**Films with (11-20) faces: work function and density of states near the Fermi level**

The work function and density of states near the Fermi level given here for 13 films with (11-20) faces are computed values. They come from PBEsol calculations carried out with CP2K. Before these calculations, all structures had been relaxed with r2SCAN.

| crystal | crystal structure | film | work function (eV) | DOS within 0.2 eV of the Fermi level (states/eV per atom) |
|---|---|---|---|---|
| ZrHf2CN(11-20) | R3m | 6.5 Å | 3.27 | 0.8 |
| SrAlGe(11-20) | P-6m2 | 12.9 Å | 3.68 | 0.4 |
| Ta2N(11-20) | P-31m | 5.3 Å | 3.98 | 0.9 |
| NbSiC2(11-20) | R3m | 8.0 Å | 4.05 | 0.3 |
| V3Al2WC2(11-20) | P3m1 | 4.4 Å | 4.14 | 0.5 |
| HfP(11-20) | P6_3/mmc | 5.4 Å | 4.34 | 0.4 |
| NbSi3C4(11-20) | R3m | 7.8 Å | 4.37 | 0.2 |
| Ag3Pd(11-20) | P-6m2 | 8.4 Å | 4.45 | 0.5 |
| TaSi2C3(11-20) | P3m1 | 5.6 Å | 4.52 | 0.4 |
| NiRu(11-20) | R-3m | 5.2 Å | 4.68 | 2.1 |
| TaSi2(11-20) | P6_222 | 4.0 Å | 4.85 | 0.6 |
| Co2NiSi6(11-20) | P-3m1 | 3.8 Å | 4.85 | 0.5 |
| Cd2SeS(11-20) | R-3m | 5.9 Å | 5.03 | 0.4 |

The density of states near the Fermi level of NiRu(11-20) is the highest in this set, at 2.1 states/eV per atom. At the other end, NbSi3C4(11-20) has a density of states near the Fermi level of 0.2 states/eV per atom. The data give no sign of a systematic connection between work function and density of states near the Fermi level.